We calculated the distance to the site's neighbours and change in volume per atom of 13 point defects in crystals that contain arsenic with PBE, using GPAW 26.7.0, and collected the results in the table.

| crystal | crystal structure | defect | mean distance to neighbours (Å) | change in volume (%) |
|---|---|---|---|---|
| Ta3Nb3As2P4 | Cm | 16.7% Hf | 2.61 | 1.077 |
| InAs | zinc blende | Te-doped, cell of 32 atoms | 2.93 | 2.471 |
| Zr2As3P | Pm | 25% Hf | 2.82 | -0.283 |
| Li3As | P6/mmm | Hg-doped, cell of 32 atoms | 2.73 | -0.025 |
| Al2AsP | P-4m2 | 10% S | 2.47 | -0.369 |
| TaNbAsP | Cm | 16.7% Si | 2.58 | 0.438 |
| Ga3AlAs4 | P3m1 | Si-doped, cell of 32 atoms | 2.45 | 0.238 |
| Al3AsP2 | P3m1 | Sb-doped, cell of 48 atoms | 2.59 | 1.540 |
| GaAs | I-4m2 | 12.5% Ge, +1% biaxial strain in the (001) plane | 2.47 | 0.091 |
| Ga3InAs4 | P-43m | 25% Si | 2.49 | -1.248 |
| Ga3SbAs2 | P3m1 | Sn-doped, cell of 36 atoms | 2.61 | -0.053 |
| Na4AsBr | I4/mmm | S-doped, cell of 24 atoms | 2.86 | -1.476 |
| AlIn7As6P2 | Pm | 16.7% Ge | 2.67 | 0.051 |

Among these crystals, Si-doped Ga3AlAs4 has the smallest distance to the site's neighbours (2.45 Å) and Te-doped InAs the largest (2.93 Å). In this table, distance to the site's neighbours and change in volume per atom show no clear relation. Averaged over the 4 crystals that contain gallium, the distance to the site's neighbours is 2.50 Å. The remaining crystals average 2.70 Å.